**Calculated maximum shift of a host atom and outward shift of the neighbours for point defects in crystals that contain manganese**

We report the maximum shift of a host atom and outward shift of the neighbours of 11 point defects in crystals that contain manganese. All values were computed with SevenNet-0 in SevenNet.

```
crystal      crystal structure                                             defect  max. shift of a host atom (Å)  mean outward shift of neighbours (Å)
Mn2FeSi                Heusler                Mn-on-Si antisite, cell of 32 atoms                          0.030                                -0.011
MnFe3F8                   Cmmm  Mn-on-Fe antisite (site 1 of 2), cell of 24 atoms                          0.046                                 0.032
Ti8Mn4Be3Os              Pm-3m  Be-on-Mn antisite (site 1 of 2), cell of 32 atoms                          0.061                                 0.054
MnBe4Ru                 P6_3mc                Be-on-Ru antisite, cell of 36 atoms                          0.110                                -0.036
Na4Li2MnCl8             I4/mmm                Li-on-Na antisite, cell of 30 atoms                          0.120                                -0.105
Ti2MnCo                Heusler                Ti-on-Mn antisite, cell of 32 atoms                          0.122                                 0.122
TaMnAl10                  P312         Al vacancy (site 4 of 5), cell of 35 atoms                          0.146                                -0.025
Mg3MnO4                  Pm-3m                       Mn vacancy, cell of 31 atoms                          0.201                                 0.188
MnAlO3                     P-1          O vacancy (site 3 of 3), cell of 29 atoms                          0.336                                 0.146
Mn2NiAuSb2                 R3m                Au-on-Ni antisite, cell of 24 atoms                          0.723                                 0.158
Ba3Mn2O8                  R-3m          O vacancy (5-fold site), cell of 25 atoms                          0.816                                 0.816
```

In most cases, the crystals with a larger outward shift of the neighbours also have a larger maximum shift of a host atom. The trend does not hold for the Mn-on-Si antisite in Mn2FeSi and the Li-on-Na antisite in Na4Li2MnCl8. The Mn-on-Si antisite in Mn2FeSi has an outward shift of the neighbours of -0.011 Å, which is larger than the -0.105 Å of the Li-on-Na antisite in Na4Li2MnCl8. Its maximum shift of a host atom of 0.030 Å is still smaller than the 0.120 Å of the Li-on-Na antisite in Na4Li2MnCl8.